**Computed defect formation energy and maximum shift of a host atom of selected carbon interstitials**

Using MACE-MPA-0 as implemented in MACE, the defect formation energy and maximum shift of a host atom of 15 carbon interstitials were calculated. The results are shown below.

```
crystal     crystal structure                            defect  defect formation energy (eV)  max. shift of a host atom (Å)
ZrN                 rock salt  C interstitial, cell of 33 atoms                         3.990                           1.21
Be4GaRe                 F-43m  C interstitial, cell of 25 atoms                         1.563                           0.42
ZrHf4N5                  R-3m  C interstitial, cell of 31 atoms                         3.946                           1.21
Ti                        hcp  C interstitial, cell of 37 atoms                        -1.614                           0.06
FeCu2SnSe4              I-42m  C interstitial, cell of 33 atoms                         3.137                           1.03
Mo2N                 P6_3/mmc  C interstitial, cell of 25 atoms                        -0.032                           0.07
Mg                        fcc  C interstitial, cell of 28 atoms                         1.067                           0.05
TaNb2N3                 P-6m2  C interstitial, cell of 25 atoms                         4.456                           0.88
Ti3CN2                  P-3m1  C interstitial, cell of 25 atoms                         5.509                           0.62
Ge3C                   P6_3mc  C interstitial, cell of 33 atoms                        -0.088                           0.64
TiCrC2                   R-3m  C interstitial, cell of 29 atoms                         2.758                           0.48
MoSi3C4                  P3m1  C interstitial, cell of 33 atoms                         2.301                           0.36
Zr3O                   P6_322  C interstitial, cell of 25 atoms                        -1.661                           0.04
Cu                        fcc  C interstitial, cell of 28 atoms                         2.711                           0.11
Zr2TiN3                  P2/m  C interstitial, cell of 25 atoms                         2.771                           0.81
```

Where the defect formation energy is higher, the maximum shift of a host atom is mostly larger as well. Not every pair follows the pattern. For the C interstitial in Cu and the C interstitial in Ge3C, the defect formation energies are 2.711 eV and -0.088 eV, so the C interstitial in Cu has the higher defect formation energy, yet the maximum shifts of a host atom are 0.11 Å and 0.64 Å, and the maximum shift of a host atom of the C interstitial in Cu is the smaller one. Averaged over the 6 crystals that contain nitrogen, the maximum shift of a host atom is 0.80 Å, compared with 0.35 Å for the rest.